**A table of ionisation energy, electron affinity and band gap for films that contain silicon**

In this example we computed the ionisation energy, electron affinity and band gap of 8 films that contain silicon. Every calculation used AM05 and was run in Quantum ESPRESSO 7.5. As a first step, done beforehand, the crystal structures had been relaxed with PBEsol.

\begin{tabular}{lrrrrr}
\hline
crystal & crystal structure & film & ionisation energy (eV) & electron affinity (eV) & band gap (eV) \\
\hline
Mg3BeSi2(111) & – & 15 Å, Be at the surface & 4.71 & 4.497 & 0.209 \\
CsSi(001) & Cmcm & 7.8 Å & 2.22 & 1.900 & 0.318 \\
Mg2Si(111) & – & 15 Å, Mg at the surface & 3.20 & 2.829 & 0.374 \\
SiGe(110) & zinc blende & 9.8 Å, H-capped & 4.42 & 3.427 & 0.989 \\
TiSiO4(001) & P2\_1 & 4.8 Å & 6.20 & 5.139 & 1.061 \\
Si3Ge(11-20) & R3m & 7.8 Å, H-capped & 4.55 & 3.420 & 1.131 \\
ZnSiN2(11-20) & R3m & 9.2 Å & 5.37 & 4.168 & 1.198 \\
SiO2(100) & P4\_12\_12 & 5.0 Å & 8.49 & 2.800 & 5.689 \\
\hline
\end{tabular}

When we sorted the crystals by band gap, the ionisation energy mostly rose along with it: where the band gap was larger, the ionisation energy was usually higher too. The trend breaks for Mg2Si(111) and Mg3BeSi2(111). Although the band gap of Mg2Si(111) is larger (0.374 eV, compared with 0.209 eV for Mg3BeSi2(111)), the ionisation energy of Mg2Si(111) is lower (3.20 eV, compared with 4.71 eV). The largest band gap in the table belonged to SiO2(100), with 5.689 eV, and the smallest to Mg3BeSi2(111), with 0.209 eV.